**Films with (100) faces: surface energy and work function**

I calculated the surface energy and work function for 11 films with (100) faces with LDA, using GPAW 26.7.0, and list the results below.

| crystal | crystal structure | film | surface energy (J/m²) | work function (eV) |
|---|---|---|---|---|
| NiGe(100) | Pnma | 7.9 Å | 2.195 | 4.9 |
| VO2(100) | P4_2/mnm | 11.3 Å | 0.906 | 6.0 |
| TiSi2(100) | Fddd | 4.7 Å | 2.308 | 4.1 |
| Pd2GeSn(100) | Pmn2_1 | 5.4 Å | 1.332 | 4.6 |
| Al3GaIn2As6(100) | C2/m | 20.4 Å | 0.689 | 4.7 |
| TaAs(100) | I4_1md | 5.1 Å | 2.750 | 4.9 |
| K2NiAs2(100) | Cmcm | 12.8 Å | 0.390 | 2.8 |
| TaNbSb2(100) | Imm2 | 3.7 Å | 1.622 | 5.0 |
| NiIr2Si6(100) | Immm | 3.9 Å | 1.676 | 5.0 |
| PtGe(100) | Pnma | 11.4 Å | 1.664 | 5.1 |
| WMoSi4(100) | Cmmm | 9.0 Å | 2.541 | 4.5 |

In this set, knowing the work function of a crystal tells little about its surface energy. Of all entries, VO2(100) shows the largest work function (6.0 eV) and K2NiAs2(100) the smallest (2.8 eV).